The table lists 12 point defects in crystals that contain oxygen with their change in volume per atom and maximum gap near the Fermi level. All values were calculated with PBEsol in Quantum ESPRESSO.

| crystal | crystal structure | defect | change in volume (%) | max. gap near the Fermi level (eV) |
|---|---|---|---|---|
| BaSnO3 | cubic perovskite | 25% Fe | -3.32 | 0.36 |
| Na2Mn3O7 | P-1 | N-doped, cell of 24 atoms | -0.14 | 0.43 |
| SrTiO3 | cubic perovskite | Ni-doped, cell of 40 atoms | -1.55 | 0.46 |
| InCuO2 | R-3m | N-doped, cell of 28 atoms | 0.30 | 0.59 |
| LaCrO3 | R-3c | Pb-doped, cell of 40 atoms | -0.28 | 1.25 |
| MgZn2O3 | P-3m1 | Al-doped, +3% biaxial strain in the (0001) plane, cell of 24 atoms | 1.06 | 1.30 |
| ScZnInO4 | R3m | F-doped, cell of 28 atoms | 1.96 | 1.76 |
| YTaO4 | C2/c | 25% Mo | -0.20 | 2.52 |
| Li2Ta2PbO7 | I4/mmm | Cd-doped, cell of 24 atoms | 3.86 | 2.62 |
| Zn2Al3GaO8 | R-3m | In-doped, cell of 28 atoms | 3.78 | 2.80 |
| BaSrZr2O6 | Imm2 | 8.33% Cl | 5.43 | 3.28 |
| MgO | rock salt | 3.7% Ga | 1.21 | 3.54 |

- BaSrZr2O6 with 8.33% Cl has the largest change in volume per atom in the table, at 5.43 %. BaSnO3 with 25% Fe has the smallest change in volume per atom, at -3.32 %.
- Crystals with a larger maximum gap near the Fermi level tend to have a larger change in volume per atom as well. The rule is not strict.
- MgO with 3.7% Ga is an exception. Its maximum gap near the Fermi level is larger than that of Cd-doped Li2Ta2PbO7 (3.54 eV against 2.62 eV). Yet its change in volume per atom is smaller: 1.21 % against 3.86 %.